Formation energies of crystals that contain ruthenium

Here we list 11 crystals that contain ruthenium together with their formation energies. The values are results of PBE calculations that we run in Quantum ESPRESSO 7.5. The formula gives the mean atomic mass, so no calculation enters it.

```
crystal,structure,formation energy (eV/atom),mean atomic mass (u)
Sr2RuPbO6,C2/m,-1.7072,57.95
NiRu,P4/nmm,0.1082,79.88
Nb2IrRuO8,Cmmm,-1.7529,50.59
Al2Ru,I4/mmm,-0.6624,51.68
Sr3NbRu2O9,Cmmm,-2.1943,46.79
Al2CoCuRu2,Cmmm,-0.2690,63.10
NaRu2BiO6,P4mm,-1.0339,53.01
CoRu3Si8,Pm-3m,-0.2986,48.90
Ni3RuSi8,Pm-3m,-0.3664,41.82
NiCu2Ru,R3m,0.1260,71.71
CoRu5Mo2,Amm2,-0.0458,94.52
```

As a rule, where the mean atomic mass is higher, the formation energy is higher too. Compare Sr2RuPbO6 with CoRu3Si8: Sr2RuPbO6 has the higher mean atomic mass, 57.95 u against 48.90 u, while its formation energy of -1.7072 eV/atom is lower than the -0.2986 eV/atom of CoRu3Si8. Nb2IrRuO8 and Ni3RuSi8 likewise go against it. With 50.59 u, Nb2IrRuO8 has a higher mean atomic mass than Ni3RuSi8 with 41.82 u, yet the formation energy of Nb2IrRuO8 (-1.7529 eV/atom) is lower than that of Ni3RuSi8 (-0.3664 eV/atom). Averaging the formation energy gives -1.6721 eV/atom over the 4 crystals that contain oxygen and -0.2011 eV/atom over the others.